Calculated volume per atom and density of crystals that contain caesium

Calculations with PET-OMAD-S in UPET 0.3.1 supply the volume per atom and density of the 8 crystals that contain caesium shown below. The mean atomic mass is not a result of the calculations. It follows directly from the chemical formula.

```
crystal	volume per atom (Å³)	density (g/cm³)	mean atomic mass (u)
CsRbW4O12 (F-43m)	15.349	6.89	64
CsW2O6 (Fd-3m)	15.393	7.15	66
Cs2Ca2BrCl5 (Cmmm)	31.476	3.18	60
Cs8Mg4Sb3AsI4 (P1)	44.590	3.93	105
CsIO3 (R3m)	19.537	5.23	62
Cs2AgBiI6 (Fm-3m)	42.454	5.26	134
Cs4SnS4 (P-43m)	36.765	3.91	87
Cs2TeI6 (Fm-3m)	43.227	4.93	128
```

Of the crystals in the table, Cs8Mg4Sb3AsI4 has the largest volume per atom, at 44.590 Å³, and CsRbW4O12 the smallest, at 15.349 Å³. Taken as a whole, the table shows a larger volume per atom for crystals whose mean atomic mass is higher. Compare CsRbW4O12 and Cs2Ca2BrCl5: the mean atomic mass is higher for CsRbW4O12 (64 u against 60 u), whereas the volume per atom of CsRbW4O12 is smaller (15.349 Å³ against 31.476 Å³). This does not follow the tendency. Of the crystals listed, 3 contain oxygen. Their mean volume per atom is 16.760 Å³, compared with 39.702 Å³ for the others. It should be borne in mind that such calculations do not establish whether all these crystals can be made. Some of them are purely hypothetical.